Volume per atom and effective electron mass for a set of crystals that contain oxygen

Values of volume per atom and effective electron mass were computed with r2SCAN in VASP for 12 crystals that contain oxygen. They are listed below. The column of mean atomic mass is derived from the formula of each crystal rather than calculated.

```
crystal              volume per atom (Å³)  mean atomic mass (u)  electron mass (mₑ)
VPO5 (C2/c)                          11.2                    23               0.993
Hf2GeSnO8 (Pmmm)                     11.6                    56               0.394
PbZrO3 (I4/m)                        17.3                    69               0.425
Ba3ZrSn2O9 (Cmmm)                    14.4                    59               0.326
K6Si2O7 (P2_1/c)                     17.0                    27               0.486
La2Y2Al2O9 (P3m1)                    13.0                    44               0.729
Ba3CdO4 (Amm2)                       20.1                    74               0.284
Y2AsPO8 (I-4m2)                      12.6                    34               0.644
Ba2BiAsO6 (Fm-3m)                    14.5                    65               0.311
BaNaTiNbO6 (F-43m)                   12.5                    40               0.521
AlGa3Cu4O8 (C2/m)                    10.7                    39               0.520
ZnAl2In2CdO8 (Imm2)                  11.7                    42               0.269
```

- A higher mean atomic mass usually goes together with a smaller effective electron mass in this table.
- The trend is broken by PbZrO3 and ZnAl2In2CdO8. With 69 u, PbZrO3 has a higher mean atomic mass than ZnAl2In2CdO8 with 42 u, but the effective electron mass of PbZrO3 (0.425 mₑ) is larger than that of ZnAl2In2CdO8 (0.269 mₑ).
- La2Y2Al2O9 and K6Si2O7 form another exception. Although La2Y2Al2O9 has a higher mean atomic mass than K6Si2O7 (44 u and 27 u), the effective electron mass of La2Y2Al2O9 (0.729 mₑ) is larger than that of K6Si2O7 (0.486 mₑ).
- Separating the 4 crystals that contain barium from the others gives mean effective electron masses of 0.360 mₑ and 0.557 mₑ, respectively.